### Table of electron affinity, minimum direct gap and ionisation energy for films that contain zinc

For 8 films that contain zinc, the electron affinity, minimum direct gap and ionisation energy were calculated with PBEsol, using VASP 6.6.1. The results are given in the table below.

| crystal | crystal structure | film | electron affinity (eV) | minimum direct gap (eV) | ionisation energy (eV) |
|---|---|---|---|---|---|
| ZnSiO3(11-20) | R3m | 11.0 Å | 4.27 | 2.78 | 6.8 |
| ZnO(110) | zinc blende | 6.5 Å | 4.69 | 1.33 | 6.0 |
| Zn5Se2S3(11-20) | R3m | 3.9 Å | 3.20 | 2.81 | 6.0 |
| ZnCd3Se4(11-20) | P3m1 | 8.4 Å | 4.20 | 1.66 | 5.9 |
| Zn3BeSeS3(11-20) | P3m1 | 9.4 Å | 3.30 | 2.50 | 5.8 |
| Zn4CdTe2Se3(11-20) | R3m | 6.2 Å | 3.74 | 1.76 | 5.5 |
| ZnCdTe2(11-20) | – | 9 Å, Te at the surface | 3.67 | 1.59 | 5.3 |
| Zn2CdHg3Te6(010) | Cm | 20.1 Å | 4.35 | 0.62 | 5.0 |

The minimum direct gap is largest for Zn5Se2S3(11-20), at 2.81 eV, and smallest for Zn2CdHg3Te6(010), at 0.62 eV. Crystals with a larger minimum direct gap tend to have a smaller electron affinity.

The tendency does not hold for every pair. For ZnSiO3(11-20), the minimum direct gap is larger than for ZnCdTe2(11-20) (2.78 eV and 1.59 eV), but the electron affinity is larger (4.27 eV and 3.67 eV). Although the minimum direct gap of ZnSiO3(11-20) (2.78 eV) is close to that of Zn5Se2S3(11-20) (2.81 eV), their electron affinity differs clearly: 4.27 eV against 3.20 eV.